The table below covers 9 crystals that contain silicon. The longitudinal speed of sound and basal-plane product of resistivity and mean free path in it were calculated with r2SCAN, using the unnamed plane-wave code.

```
crystal,longitudinal speed of sound (km/s),basal-plane product of resistivity and mean free path (×10⁻¹⁶ Ω m²)
VWSi4 (P4/mmm),7.8,16.16
TaSiC2 (R3m),6.7,16.99
NiRuSi4 (P4/mmm),6.7,11.20
WSiGe (P4/nmm),6.4,56.19
TaWSi2Ge2 (P4mm),6.2,17.07
SrSi2 (R-3m),6.2,65.59
ScIrSi3 (I4mm),5.5,20.16
TiTaSi2 (R-3m),5.4,11.50
WSiAs (P4/nmm),5.3,11.34
```

Among these crystals, VWSi4 has the highest longitudinal speed of sound, 7.8 km/s, while WSiAs has the lowest, 5.3 km/s. For longitudinal speed of sound and basal-plane product of resistivity and mean free path, there's no clear pattern across the table.